Crystals that contain sodium compared by formation energy and mean nearest-neighbour distance

Calculations with PBEsol, run in Quantum ESPRESSO, provide the formation energy and mean nearest-neighbour distance of the 17 crystals that contain sodium in the table below.

| crystal | formation energy (eV/atom) | mean nearest-neighbour distance (Å) |
|---|---|---|
| Na2NbPO6 (R32) | -1.96 | 1.773 |
| K3NaTeSO8 (P3m1) | -1.63 | 1.927 |
| Na3Li5O4 (P-43m) | -1.50 | 2.131 |
| Na3NbO8 (I-42m) | -1.39 | 1.754 |
| NaCuO2 (Cmcm) | -1.03 | 1.949 |
| Na2NiO2 (P-3m1) | -0.90 | 2.120 |
| NaTaS3 (Amm2) | -0.90 | 2.425 |
| NaLiS2 (P3m1) | -0.89 | 2.436 |
| Na3LiS4 (P-6m2) | -0.86 | 2.477 |
| Na3PSe4 (I-43m) | -0.74 | 2.504 |
| Na3SbTe4 (I-43m) | -0.47 | 2.944 |
| NaLiAsPN4 (I-4) | -0.46 | 1.824 |
| NaHg (Cmcm) | -0.25 | 3.059 |
| NaYPd10 (P6/mmm) | -0.21 | 2.697 |
| NaBi2 (cubic Laves) | -0.14 | 3.477 |
| RbNa5 (P-3m1) | 0.03 | 3.655 |
| Na2Mg2TeC (Pmm2) | 0.09 | 2.504 |

Of all entries, Na2Mg2TeC has the highest formation energy, at 0.09 eV/atom, and Na2NbPO6 the lowest formation energy, at -1.96 eV/atom. As a rule, the formation energy is higher where the mean nearest-neighbour distance is larger. The tendency does not hold for NaTaS3 and NaLiAsPN4. Although NaTaS3 has a larger mean nearest-neighbour distance (2.425 Å against 1.824 Å), its formation energy is lower than that of NaLiAsPN4 (-0.90 eV/atom against -0.46 eV/atom). Another exception comes from NaHg and Na2Mg2TeC. The mean nearest-neighbour distance of NaHg is larger (3.059 Å versus 2.504 Å), yet NaHg has a lower formation energy than Na2Mg2TeC, with -0.25 eV/atom compared with 0.09 eV/atom. If we average over the 6 crystals that contain oxygen, we obtain a formation energy of -1.40 eV/atom. The remaining crystals give -0.44 eV/atom. Na3LiS4 and Na2Mg2TeC have nearly the same mean nearest-neighbour distance (2.477 Å and 2.504 Å) but clearly different formation energies (-0.86 eV/atom and 0.09 eV/atom).